# Change in volume per atom, substitution energy and distance to the site's neighbours of point defects in crystals that contain scandium

7 point defects in crystals that contain scandium were calculated with SevenNet-0 in SevenNet 0.13.0. The table gives their change in volume per atom, substitution energy and distance to the site's neighbours.

| crystal | crystal structure | defect | change in volume (%) | substitution energy (eV) | mean distance to neighbours (Å) |
|---|---|---|---|---|---|
| LuScAl2O6 | P-3m1 | N-doped, cell of 30 atoms | 0.87 | 5.2 | 1.89 |
| YSc4N5 | R-3m | C-doped, cell of 30 atoms | 0.83 | 3.2 | 2.29 |
| YSc2InN4 | Pmmm | S-doped, cell of 32 atoms | 3.52 | 1.1 | 2.54 |
| YSc2N3 | P-3m1 | Se-doped, cell of 24 atoms | 5.44 | 1.8 | 2.51 |
| YScTa2O8 | P2 | N-doped, cell of 24 atoms | 1.29 | 5.1 | 1.88 |
| ScPd3 | Cu3Au type | Sn-doped, cell of 32 atoms | 1.16 | 0.0 | 2.87 |
| Sc2GaIn2N5 | Cm | S-doped, cell of 30 atoms | 6.00 | 0.6 | 2.55 |

The distance to the site's neighbours ranges from 1.88 Å for N-doped YScTa2O8 to 2.87 Å for Sn-doped ScPd3. As a rule, the entries with larger distances to the site's neighbours show lower substitution energies. Compare N-doped LuScAl2O6 with N-doped YScTa2O8: distance to the site's neighbours 1.89 Å and 1.88 Å, substitution energy 5.2 eV and 5.1 eV. Here the larger distance to the site's neighbours comes with the higher substitution energy. The defects carry no charge. Each energy assumes atoms are exchanged with the pure elements.